Films with (11-20) faces: calculated ionisation energy, electron affinity and band gap

We used GPAW with PBE to calculate the ionisation energy, electron affinity and band gap of 16 films with (11-20) faces, and the table summarizes what came out. Each structure was first relaxed with PBEsol, and these calculations started from the result.

\begin{tabular}{lrrrrr}
\hline
crystal & crystal structure & film & ionisation energy (eV) & electron affinity (eV) & band gap (eV) \\
\hline
KNaF2(11-20) & R-3m & 8.7 Å & 5.80 & 1.05 & 4.8 \\
ZnS(11-20) & wurtzite & 3.8 Å & 6.29 & 2.88 & 3.4 \\
MgCdSeS(11-20) & P3m1 & 4.2 Å & 6.39 & 3.45 & 2.9 \\
Mg2Zn2TeSe3(11-20) & – & 8 Å, Te at the surface & 5.93 & 3.51 & 2.4 \\
AlGaO3(11-20) & R3c & 9.8 Å & 7.10 & 4.87 & 2.2 \\
Zn2CdHgS4(11-20) & P3m1 & 9.8 Å & 5.79 & 4.17 & 1.6 \\
CdHgTeS(11-20) & P3m1 & 6.6 Å & 5.54 & 4.13 & 1.4 \\
ZnHgSeS(11-20) & P3m1 & 8.0 Å & 5.63 & 4.26 & 1.4 \\
AlGaSbP(11-20) & P3m1 & 8.2 Å & 4.91 & 3.65 & 1.3 \\
ZrSiC2(11-20) & P6\_3mc & 8.2 Å & 3.64 & 2.72 & 0.9 \\
Al3SbAs2(11-20) & P3m1 & 8.3 Å & 5.10 & 4.23 & 0.9 \\
GeSe(11-20) & R3m & 7.8 Å & 4.71 & 3.96 & 0.8 \\
AlGaSbAs(11-20) & P3m1 & 6.3 Å & 5.03 & 4.53 & 0.5 \\
RbBa2PCl2(11-20) & P-6m2 & 6.7 Å & 2.43 & 2.04 & 0.4 \\
TiSiGeC(11-20) & P3m1 & 7.3 Å & 4.44 & 4.06 & 0.4 \\
LiZnSnAs2(11-20) & – & 8 Å, Zn at the surface & 4.54 & 4.32 & 0.2 \\
\hline
\end{tabular}

There is a general tendency for the ionisation energy to be higher where the band gap is larger. A counterexample is KNaF2(11-20), whose band gap (4.8 eV) is larger than that of AlGaO3(11-20) (2.2 eV) but whose ionisation energy (5.80 eV) is lower than the value for AlGaO3(11-20) (7.10 eV). The 3 crystals that contain arsenic have a mean band gap of 0.5 eV, compared with 1.8 eV for the others.